Crystals with the zinc-blende structure: maximum zone-centre phonon frequency without LO shift, volume per atom and bulk modulus

Below you will find 12 crystals with the zinc-blende structure, together with their maximum zone-centre phonon frequency without LO shift, volume per atom and bulk modulus. These numbers were calculated using tblite and GFN1-xTB.

```
crystal  max. phonon at Γ, no LO shift (cm⁻¹)  volume per atom (Å³)  bulk modulus (GPa)
BP                                        783                 11.97              162.86
BAs                                       703                 13.06              157.91
GeC                                       600                 12.42              158.80
BeSe                                      553                 17.01               87.80
SiSn                                      361                 27.46               63.83
InP                                       333                 26.66               67.82
SiGe                                      332                 23.14               76.32
GeSn                                      229                 28.28               64.98
InAs                                      228                 28.16               52.02
CuCl                                      218                 20.89               59.71
GaAs                                      213                 24.08               55.78
CuBr                                      169                 24.50               51.06
```

Of the crystals in the table, GeSn has the largest volume per atom, at 28.28 Å³, and BP has the smallest, at 11.97 Å³. The bulk modulus and the volume per atom tend to move in opposite directions in this table, although not without exception. Compare GeSn with CuBr. Although GeSn has the higher bulk modulus of the two (64.98 GPa and 51.06 GPa), its volume per atom of 28.28 Å³ is larger than the 24.50 Å³ of CuBr.